### Crystals of space group P3m1: volume per atom, effective hole mass and effective electron mass

For each of 7 crystals of space group P3m1, the table gives volume per atom, effective hole mass and effective electron mass. These are rev-vdW-DF2 results obtained with VASP.

<table>
<tr><th>crystal</th><th>volume per atom (Å³)</th><th>hole mass (mₑ)</th><th>electron mass (mₑ)</th></tr>
<tr><td>ScAlBN3</td><td>9.57</td><td>2.803</td><td>0.8</td></tr>
<tr><td>Mo2TeSe3</td><td>21.62</td><td>1.263</td><td>0.5</td></tr>
<tr><td>WMoSe3S</td><td>19.88</td><td>0.911</td><td>0.5</td></tr>
<tr><td>W2TeS3</td><td>19.61</td><td>0.873</td><td>0.4</td></tr>
<tr><td>Ag2PbPI</td><td>26.56</td><td>0.333</td><td>0.2</td></tr>
<tr><td>Zr2SeS3</td><td>23.07</td><td>0.311</td><td>0.7</td></tr>
<tr><td>Hf4Se7S</td><td>24.48</td><td>0.256</td><td>0.4</td></tr>
</table>

Crystals with a larger volume per atom mostly have a smaller effective hole mass. Against the tendency: volume per atom 21.62 Å³ for Mo2TeSe3 and 19.61 Å³ for W2TeS3, effective hole mass 1.263 mₑ and 0.873 mₑ. The effective hole mass of Mo2TeSe3 is thus larger despite its larger volume per atom.